This table covers 9 crystals that contain sulfur. Their effective electron mass and density were obtained from calculations with rSCAN in GPAW 26.7.0.

```
crystal               electron mass (mₑ)  density (g/cm³)
TaCu3S4 (P-43m)                    1.199             4.99
MgHgS2 (P3m1)                      0.155             4.92
Ag2GeS3 (Cmc2_1)                   0.170             4.76
KLuS2 (R-3m)                       0.517             4.70
KInS2 (R-3m)                       0.238             3.80
GeS2 (I-42d)                       1.025             3.16
Rb2S (antifluorite)                0.353             2.88
Li3SbS4 (I-43m)                    1.151             2.79
NaLiS (half-Heusler)               0.346             1.75
```

Of all entries, the largest effective electron mass belongs to TaCu3S4 (1.199 mₑ) and the smallest effective electron mass to MgHgS2 (0.155 mₑ). The table shows no clear relation between the effective electron mass and the density.